Data set: density and volume per atom of crystals of space group F-43m

We calculate the density and volume per atom of 10 crystals of space group F-43m with PBE, running VASP 6.6.1, and collect the results in this table. We derive the mean atomic mass from the chemical formula, not from the calculations.

| crystal | density (g/cm³) | volume per atom (Å³) | mean atomic mass (u) |
|---|---|---|---|
| Pt2Ru | 15.27 | 17.8 | 163.74 |
| Ti2Hg | 7.64 | 21.5 | 98.77 |
| Si5F | 2.93 | 15.1 | 26.57 |
| BeSe5 | 5.18 | 21.6 | 67.31 |
| LaNb4O | 6.98 | 20.9 | 87.76 |
| Zr4C | 5.07 | 24.7 | 75.38 |
| Al4RuGe | 4.86 | 16.0 | 46.94 |
| NaTi4Pd | 4.93 | 18.0 | 53.48 |
| ScAl4As | 2.03 | 31.0 | 37.97 |
| C5N | 2.50 | 8.2 | 12.34 |

The table's highest density belongs to Pt2Ru (15.27 g/cm³), its lowest to ScAl4As (2.03 g/cm³). In most cases, a crystal whose density is higher also has a higher mean atomic mass. Si5F breaks the pattern relative to ScAl4As. Its density is higher (2.93 g/cm³ against 2.03 g/cm³), while its mean atomic mass is lower (26.57 u against 37.97 u). Although its atoms are heavier, ScAl4As is less dense than Si5F, because each atom takes up more room: 31.0 Å³ against 15.1 Å³.